For 7 films with (11-20) faces that contain arsenic, electron affinity, band gap and ionisation energy were calculated with PBE in CP2K and are tabulated below. Structures were relaxed beforehand with PBEsol.

| crystal | crystal structure | film | electron affinity (eV) | band gap (eV) | ionisation energy (eV) |
|---|---|---|---|---|---|
| MgSnAs2(11-20) | R3m | 8.6 Å | 4.5 | 0.65 | 5.11 |
| Ga3SbAs2(11-20) | P3m1 | 4.1 Å | 3.8 | 1.30 | 5.05 |
| Ga2AsN(11-20) | R3m | 7.2 Å | 4.3 | 0.53 | 4.87 |
| GaAlAs2(11-20) | R3m | 12.1 Å | 4.2 | 0.95 | 5.14 |
| In3As2N(11-20) | P3m1 | 8.1 Å | 4.4 | 0.55 | 4.98 |
| Al2BAs3(11-20) | P3m1 | 9.5 Å | 4.4 | 0.56 | 5.00 |
| GaInAsN(11-20) | P3m1 | 3.8 Å | 3.5 | 1.80 | 5.29 |

A larger band gap tends to go with a higher ionisation energy. Counter to this, the ionisation energy of Ga3SbAs2(11-20) (5.05 eV) is lower than that of MgSnAs2(11-20) (5.11 eV), although Ga3SbAs2(11-20) has the larger band gap (1.30 eV against 0.65 eV). The ionisation energy is highest for GaInAsN(11-20), at 5.29 eV, and lowest for Ga2AsN(11-20), at 4.87 eV.